Computed minimum optical phonon frequency, maximum zone-centre phonon frequency without LO shift and density across crystals of space group Pmm2

Using SevenNet and SevenNet-l3i5, we calculated the minimum optical phonon frequency, maximum zone-centre phonon frequency without LO shift and density of 9 crystals of space group Pmm2, and the table that follows lists them for each crystal.

| crystal | min. optical phonon at Γ (cm⁻¹) | max. phonon at Γ, no LO shift (cm⁻¹) | density (g/cm³) |
|---|---|---|---|
| Ti2WMoSi4 | 72 | 399.58 | 6.8 |
| Zr2HfSiO8 | -220 | 739.97 | 6.5 |
| Ca2In2O5 | 79 | 676.37 | 4.5 |
| ZnCoPdPt | 61 | 183.45 | 12.4 |
| Ba2ZrTiSe6 | -74 | 251.33 | 5.2 |
| InCu5Sn2 | 28 | 210.19 | 8.4 |
| SiGe7 | 74 | 336.85 | 4.8 |
| Al2SnPbO6 | -291 | 760.74 | 4.4 |
| AlGaCu6 | 85 | 285.91 | 8.0 |

There is a general tendency in the table for the maximum zone-centre phonon frequency without LO shift to decrease as the density increases. Contrary to this tendency, Ti2WMoSi4 has a higher density than Ba2ZrTiSe6 (6.8 g/cm³ against 5.2 g/cm³), while its maximum zone-centre phonon frequency without LO shift is higher (399.58 cm⁻¹ against 251.33 cm⁻¹). Where the table gives a negative phonon frequency, the frequency is in fact imaginary, and we take this as a sign that the structure is not stable as it stands.